The values in this table are volume per atom and net spin moment per atom outside the frozen 4f shells for 14 crystals that contain manganese, calculated in VASP at the PBE level. The average atomic mass is just a consequence of the composition, so it is not an output of the calculations. PBE usually gives volumes slightly larger than measured ones, and so densities that are slightly too low. Some of these crystals exist only on paper, and calculations like these do not show whether all of them can be made.

```
crystal	structure	mean atomic mass (u)	volume per atom (Å³)	net moment per atom, without frozen 4f (μB)
ErMn10P2	Immm	59.89	12.0	0.36
PrMnCu10	Cmmm	69.28	14.2	0.00
Tm2Mn12GaGe11	P6mm	71.76	14.4	0.89
SrErMn10	Pmmm	67.02	15.6	0.17
DyMn2P2	C2/c	66.86	16.0	0.23
NdMnSi3	P6_3/mmc	56.69	16.7	0.27
TbMn2Al2Ga	Cmcm	65.42	17.3	0.75
Nd2Mn3Si2Ge3	Ibam	72.74	17.4	0.21
DyMn6In6	Immm	90.85	18.7	0.00
Pr3MnZn10	Pmmm	80.82	20.5	0.19
Tm2MnSeS3	Cmc2_1	81.14	21.6	0.00
Tm2Mn3Sn5	Cmc2_1	109.62	21.7	0.00
Ho4Mn4In7	I4/mmm	112.21	22.7	0.00
HoMnIn4	Pmma	113.19	23.1	0.00
```

Crystals with a larger net spin moment per atom outside the frozen 4f shells tend to have a lower mean atomic mass, though this is a tendency rather than a strict rule. An example that does not fit is Tm2Mn12GaGe11 against DyMn2P2: 0.89 μB against 0.23 μB in net spin moment per atom outside the frozen 4f shells, but 71.76 u against 66.86 u in mean atomic mass, so the mean atomic mass of Tm2Mn12GaGe11 is higher. Splitting the table helps here: the 3 crystals that contain indium average 0.00 μB in net spin moment per atom outside the frozen 4f shells, the others 0.28 μB.